Ionisation energy, band gap and electron affinity for a set of films that contain silver

We report here the ionisation energy, band gap and electron affinity of 6 films that contain silver. Each value comes from an LDA calculation run in CP2K 2026.2. Structural relaxation had been done separately, with PBE, prior to the calculations reported here.

```
crystal,crystal structure,film,ionisation energy (eV),band gap (eV),electron affinity (eV)
Ag2O(111),Pn-3m,11.1 Å,5.6,0.28,5.3
Cu3Ag2BrCl4(11-20),R3m,7.9 Å,5.7,1.17,4.6
Cu3AgO2(0001),R-3m,12.5 Å,5.8,0.78,5.1
AgCl(001),rock salt,14.0 Å,5.9,0.65,5.2
InAgS2(11-20),R-3m,3.8 Å,6.6,2.61,4.0
Ag2O3(010),Fdd2,9.7 Å,7.1,0.16,6.9
```

Sorting the crystals by electron affinity gives exactly the reverse of the order by band gap, with no exception. Averaged over the 3 crystals that contain oxygen, the electron affinity is 5.8 eV. For the remaining crystals the average is 4.6 eV. At the upper end of the electron affinity column stands Ag2O3(010) with 6.9 eV. At the lower end stands InAgS2(11-20) with 4.0 eV.